Comparing density, mean nearest-neighbour distance, formation energy and density of states near the Fermi level across crystals of space group P-62m

For this part of the report we calculated the density, mean nearest-neighbour distance, formation energy and density of states near the Fermi level of 8 crystals of space group P-62m using PBEsol in VASP 6.6.1, and the results are collected in the table.

| crystal | density (g/cm³) | mean nearest-neighbour distance (Å) | formation energy (eV/atom) | DOS within 0.2 eV of the Fermi level (states/eV per atom) |
|---|---|---|---|---|
| Re3P2S3 | 10.14 | 2.353 | 0.01 | 0.70 |
| Hf2P | 12.37 | 2.663 | -1.01 | 0.65 |
| Sc3TiO6 | 3.32 | 1.954 | -3.24 | 0.48 |
| Cu2Ge | 8.52 | 2.494 | 0.05 | 0.29 |
| Ni6Ge2P | 8.58 | 2.280 | -0.48 | 0.23 |
| Zr3P2S3 | 4.67 | 2.556 | -1.25 | 0.21 |
| Hg2SnF6 | 7.27 | 2.135 | -1.74 | 0.13 |
| Sc3Te3N | 5.34 | 2.418 | -1.23 | 0.12 |

When we compare the density with the formation energy, we see that a higher density usually comes with a higher formation energy. Hf2P and Cu2Ge depart from this pattern. The density is higher for Hf2P (12.37 g/cm³) than for Cu2Ge (8.52 g/cm³), yet the formation energy of Hf2P, at -1.01 eV/atom, is lower than the 0.05 eV/atom found for Cu2Ge. For the 4 crystals in the table that contain phosphorus, the mean density comes to 8.94 g/cm³. For all the others it is 6.11 g/cm³.